Calculations with PBE, carried out in CP2K, provide the density of states near the Fermi level, defect formation energy and maximum shift of a host atom of the 6 point defects in crystals that contain germanium listed in the table below.

```
crystal,crystal structure,defect,DOS within 0.4 eV of the Fermi level (states/eV per atom),defect formation energy (eV),max. shift of a host atom (Å)
NiRuGe4,R-3m,"Ni vacancy, cell of 23 atoms",0.540,1.26,0.110
Ge3C,P3m1,"C vacancy (site 1 of 2), cell of 31 atoms",0.194,-0.62,0.524
Si4GeC,P3m1,"C vacancy, cell of 23 atoms",0.154,-1.35,1.403
Si3Ge2Sn2C3,P3m1,"Li interstitial, cell of 31 atoms",0.132,0.82,0.110
SiGe2Sn,R3m,"Sn-on-Si antisite (site 2 of 2), cell of 32 atoms",0.079,-0.05,0.154
Si4GeSn3,R3m,"Sn-on-Si antisite (site 4 of 4), cell of 32 atoms",0.060,0.12,0.191
```

Crystals with a higher defect formation energy tend to have a smaller maximum shift of a host atom, although the relation is not strict. Compared with the Sn-on-Si antisite in SiGe2Sn, the Sn-on-Si antisite in Si4GeSn3 has the higher defect formation energy (0.12 eV against −0.05 eV) and nevertheless the larger maximum shift of a host atom (0.191 Å against 0.154 Å), contrary to the tendency. Of the crystals in the table, the Ni vacancy in NiRuGe4 has the highest defect formation energy (1.26 eV) and the C vacancy in Si4GeC the lowest (−1.35 eV). The defects considered are neutral. Their energies are given for atoms exchanged with the pure elements.